Calculated volume per atom, formation energy and maximum atomic spin moment of crystals of space group Fddd

Listed below are 10 crystals of space group Fddd together with their volume per atom, formation energy and maximum atomic spin moment. These values were obtained from calculations with PBE performed in VASP 6.6.1. Values of the mean atomic mass were taken from the chemical formula and did not come from the calculations.

| crystal | volume per atom (Å³) | formation energy (eV/atom) | mean atomic mass (u) | max. spin moment of an atom (μB) |
|---|---|---|---|---|
| Ba2CoSi3 | 24.9 | -0.34 | 69.6 | 1.05 |
| SrCo2P4 | 16.6 | -0.66 | 47.1 | 0.00 |
| SrMn2O4 | 13.5 | -2.05 | 37.4 | 3.48 |
| MgMn2O4 | 11.2 | -2.01 | 28.3 | 3.54 |
| LaFe2B2 | 13.1 | -0.32 | 54.4 | 0.03 |
| BaFe2P4 | 17.5 | -0.62 | 53.3 | 0.00 |
| BaCo2As4 | 21.4 | -0.44 | 79.3 | 0.50 |
| Ba2LiV2Ge | 28.5 | 0.28 | 76.0 | 0.00 |
| NaFe6Ag4 | 17.3 | 0.50 | 71.8 | 2.74 |
| CaMn2O4 | 12.2 | -2.11 | 30.6 | 3.48 |

The formation energy ranged from -2.11 eV/atom for CaMn2O4 to 0.50 eV/atom for NaFe6Ag4. The mean atomic mass and the formation energy tended to rise together: where the mean atomic mass was higher, the formation energy was usually higher as well. This did not hold for BaCo2As4 and LaFe2B2. The mean atomic mass of BaCo2As4, 79.3 u, exceeded that of LaFe2B2, 54.4 u, but the formation energy of BaCo2As4 was lower, at -0.44 eV/atom against -0.32 eV/atom. In the series MgMn2O4 -2.01 eV/atom, CaMn2O4 -2.11 eV/atom, SrMn2O4 -2.05 eV/atom, where a single element was replaced by the next one down its group, the formation energy did not change in one direction throughout.